The table below gives the Fermi velocity, elastic constant C11 and density of 8 crystals that contain ruthenium. All values were obtained from r2SCAN+rVV10 calculations carried out in VASP.

| crystal | structure | mean Fermi velocity (×10⁵ m/s) | C11 (GPa) | density (g/cm³) |
|---|---|---|---|---|
| Ru3W | Cu3Au type | 5.1 | 503 | 14.4 |
| HfRu | CsCl type | 8.0 | 422 | 13.9 |
| TaRu3 | Cu3Au type | 5.1 | 427 | 13.9 |
| AlRu2W | Heusler | 2.5 | 285 | 12.2 |
| Ru3Mo | Cu3Au type | 5.2 | 475 | 11.9 |
| TiAlRu2 | Heusler | 3.4 | 372 | 8.3 |
| AlRu | CsCl type | 5.8 | 357 | 8.0 |
| Al2Ru | antifluorite | 8.2 | 200 | 5.2 |

Ru3W shows the highest elastic constant C11 (503 GPa) and Al2Ru the lowest (200 GPa). Broadly speaking, the elastic constant C11 follows the density: where one is higher, the other is usually higher.

The comparison of HfRu with Ru3Mo runs counter to this trend. Although HfRu has the higher density of the two (13.9 g/cm³ against 11.9 g/cm³), its elastic constant C11 is lower (422 GPa against 475 GPa). A further exception is AlRu2W: its density of 12.2 g/cm³ is higher than that of TiAlRu2 (8.3 g/cm³), yet its elastic constant C11, 285 GPa, is lower than the 372 GPa found for TiAlRu2. Separating the table into the 4 crystals that contain aluminium and the others gives mean elastic constants C11 of 304 GPa and 457 GPa respectively.